Calculated maximum gap near the Fermi level and maximum atomic spin moment for point defects in crystals that contain oxygen

Below, maximum gap near the Fermi level and maximum atomic spin moment for 6 point defects in crystals that contain oxygen. All of it was calculated in CP2K 2026.2 at the PBEsol level. We used structures already relaxed with r2SCAN and did not relax them again.

| crystal | crystal structure | defect | max. gap near the Fermi level (eV) | max. spin moment of an atom (μB) |
|---|---|---|---|---|
| Ta2NiO6 | P4_2/mnm | Al-doped, cell of 36 atoms | 0.7 | 1.40 |
| Zr3TiO8 | I-42m | Y-doped, cell of 24 atoms | 3.2 | 0.15 |
| CaSeO4 | I4_1/a | Se vacancy, cell of 23 atoms | 1.2 | 0.58 |
| TiO2 | Pbcn | 25% Ga | 1.9 | 0.44 |
| HfO2 | Pca2_1 | 12.5% Y | 4.3 | 0.20 |
| Ta2O5 | Pmmn | 6.25% Lu | 2.1 | 0.00 |

Looking at maximum gap near the Fermi level, the range runs from 0.7 eV for Al-doped Ta2NiO6 up to 4.3 eV for HfO2 with 12.5% Y. A larger maximum atomic spin moment usually comes with a smaller maximum gap near the Fermi level here, with some exceptions. Take HfO2 with 12.5% Y and Ta2O5 with 6.25% Lu: the maximum atomic spin moment is larger for HfO2 with 12.5% Y (0.20 μB against 0.00 μB), but the maximum gap near the Fermi level is larger (4.3 eV against 2.1 eV).